# Table: band gaps for crystals that contain sulfur

Using FLEUR with LDA (VWN), the band gaps of 10 crystals that contain sulfur were calculated, and they are listed in the following table. Before these calculations, each structure was relaxed with r2SCAN. A note on the mass column. No calculation is needed for it. It comes from the chemical formula alone.

| crystal | structure | mean atomic mass (u) | band gap (eV) |
|---|---|---|---|
| WS3 | ReO3 type | 70.00 | 0.00 |
| AlTlS2 | P6_3/mmc | 73.87 | 0.00 |
| NbS | P6_3/mmc | 62.48 | 0.00 |
| SnPbSeS | P4/mmm | 109.24 | 0.00 |
| ZrS | P4/nmm | 61.64 | 0.00 |
| Pb2SeS | P4/nmm | 131.36 | 0.26 |
| PtS | P4_2/mmc | 113.57 | 0.38 |
| Cd2SeS | Cm | 83.96 | 0.54 |
| Zn3Cd3Se2S4 | P3m1 | 68.30 | 0.91 |
| TaCu3S4 | P-43m | 62.48 | 1.86 |

In this table, knowing the band gap of a crystal tells you little about its mean atomic mass. The two are not clearly linked.